This page collects the formation energy and lattice parameter c of 6 crystals of the WC type that contain aluminium, as calculated with rSCAN in GPAW 26.7.0. The mean atomic mass is not a calculated result. It follows directly from the chemical formula.

```
crystal  formation energy (eV/atom)  c (Å)  mean atomic mass (u)
AlN                          −0.749   2.56                 20.49
TiAl                         −0.276   4.62                 37.42
NbAl                         −0.222   4.64                 59.94
AlRu                         −0.505   3.86                 64.03
TaAl                         −0.225   4.61                103.97
AlW                           0.002   4.44                105.41
```

There is a general tendency here: where the formation energy is higher, the mean atomic mass is usually higher as well. One exception is TiAl against AlRu: TiAl has the higher formation energy (−0.276 eV/atom against −0.505 eV/atom), yet its mean atomic mass is lower, at 37.42 u compared with 64.03 u.